Results for crystals that contain manganese: net spin moments per atom

We calculated the net spin moments per atom of 16 crystals that contain manganese with vdW-DF-C09, using SIESTA, and the results are given below. The geometries used here came from an earlier relaxation with PBEsol. The mean atomic mass followed directly from the chemical formula.

| crystal | structure | mean atomic mass (u) | net moment per atom (μB) |
|---|---|---|---|
| TiMnO3 | R3c | 30.16 | 0.00 |
| MnB | Pnma | 32.87 | 0.83 |
| Mn5ZnO8 | F-43m | 33.43 | 0.24 |
| V2MnCuS7 | C2 | 40.44 | 0.35 |
| V2MnFe | P4/mmm | 53.17 | 0.12 |
| MnFe3Co2 | P-3m1 | 56.72 | 2.02 |
| MnCo2Ni5 | Cmmm | 58.28 | 1.11 |
| MnCo7 | P4/mmm | 58.43 | 1.25 |
| Mn3Ga | Fm-3m | 58.63 | 0.65 |
| TaMnB2 | Amm2 | 64.38 | 0.40 |
| V2MnCuSe7 | C2 | 70.29 | 0.39 |
| YNb3Mn3Ge6 | P6mm | 74.48 | 0.45 |
| RbMnSb | P4/nmm | 87.39 | 0.00 |
| V2MnCuTe7 | C2 | 101.23 | 0.40 |
| CsMnSb | P4/nmm | 103.20 | 0.00 |
| Mn2Ni3Pt3 | P4mm | 108.90 | 1.14 |

- For V2MnCuS7 0.35 μB, V2MnCuSe7 0.39 μB, V2MnCuTe7 0.40 μB, the net spin moment per atom went up with each step down the group.
- Across the table, the mean atomic mass gave no clear indication of the net spin moment per atom.
- Averaged over the 3 crystals that contain cobalt, the net spin moment per atom was 1.46 μB, compared with 0.38 μB for the others.